# Change in volume per atom and distance to the site's neighbours of point defects in crystals that contain tellurium

The table below gives the change in volume per atom and distance to the site's neighbours of 11 point defects in crystals that contain tellurium. All values were obtained from PBE calculations carried out in the unnamed plane-wave code.

\begin{tabular}{lrrrr}
\hline
crystal & crystal structure & defect & change in volume (\%) & mean distance to neighbours (Å) \\
\hline
Hg3TeS2 & P3m1 & Zn-doped, cell of 24 atoms & -2.1 & 2.515 \\
Sn4TeSe2S5 & Cm & As-doped, cell of 24 atoms & -1.3 & 2.760 \\
Cd2TeSe & R3m & Sb-doped, −1.2\% biaxial strain in the (0001) plane, cell of 28 atoms & 0.4 & 2.767 \\
PdTe2 & Pa-3 & 12.5\% Br & -0.2 & 2.915 \\
CdPbTe2 & R-3m & Al-doped, cell of 28 atoms & -1.9 & 2.930 \\
Cr4AlCuTe8 & F-43m & Cl-doped, cell of 28 atoms & 0.3 & 2.944 \\
Sn4PbTe4Se & Fmm2 & Sb-doped, cell of 30 atoms & -1.2 & 3.133 \\
CdHg2Te3 & P3m1 & Br-doped, cell of 24 atoms & 1.7 & 3.139 \\
AuGe2SbTe5 & P3m1 & I-doped, cell of 36 atoms & 1.9 & 3.162 \\
Ge2Sb2Te5 & Cm & Pb-doped, cell of 36 atoms & 0.7 & 3.212 \\
Pb4Te2SeS & Fmmm & 25\% Cl & 1.1 & 3.272 \\
\hline
\end{tabular}

I-doped AuGe2SbTe5 shows the largest change in volume per atom (1.9 %) and Zn-doped Hg3TeS2 the smallest (−2.1 %). The change in volume per atom and the distance to the site's neighbours broadly increase together across the table. This tendency is not without exceptions. Sb-doped Cd2TeSe has a larger change in volume per atom than Sb-doped Sn4PbTe4Se (0.4 % against −1.2 %), yet its distance to the site's neighbours is smaller (2.767 Å against 3.133 Å). A further exception is Br-doped CdHg2Te3: its change in volume per atom of 1.7 % is larger than that of Pb-doped Ge2Sb2Te5 (0.7 %), yet its distance to the site's neighbours, 3.139 Å, is smaller than the 3.212 Å found for Pb-doped Ge2Sb2Te5.